Computed ionisation energy and surface energy for films that contain gallium

Here are the ionisation energy and surface energy of 15 films that contain gallium, as obtained from PBE calculations with VASP.

| crystal | crystal structure | film | ionisation energy (eV) | surface energy (J/m²) |
|---|---|---|---|---|
| GaAs(11-20) | wurtzite | 12.2 Å | 5.003 | 0.487 |
| Ga2SiGeO7(010) | Cm | 4.1 Å | 6.133 | 1.714 |
| GaIn4Sb5(11-20) | R3m | 4.6 Å | 4.824 | 0.290 |
| AlGa5As6(010) | Cm | 18.3 Å | 4.961 | 0.569 |
| ScGaN2(11-20) | P3m1 | 6.8 Å | 4.443 | 1.294 |
| GaAl3N4(11-20) | P3m1 | 7.9 Å | 5.638 | 2.062 |
| Al3Ga2As5(100) | Imm2 | 4.1 Å | 5.466 | 0.523 |
| Al2GaInN4(100) | I-4 | 6.9 Å | 4.758 | 2.441 |
| GaInO3(100) | C2/m | 12.9 Å | 6.669 | 0.398 |
| Al3Ga2Sb3As2(010) | Cm | 4.3 Å | 5.191 | 0.434 |
| AlGaInN3(11-20) | P3m1 | 6.6 Å | 5.406 | 1.405 |
| Al2Ga3As3P2(100) | Imm2 | 8.0 Å | 5.282 | 0.679 |
| AlGaTeO6(100) | P-42_1m | 4.6 Å | 8.027 | 0.930 |
| AlGa2SbAs2(010) | Imm2 | 12.5 Å | 4.713 | 0.543 |
| Al2GaAs3(100) | I-4m2 | 8.0 Å | 5.228 | 0.658 |

The extremes of the surface energy are Al2GaInN4(100) at 2.441 J/m² and GaIn4Sb5(11-20) at 0.290 J/m². For this set, knowing the ionisation energy tells you little about the surface energy.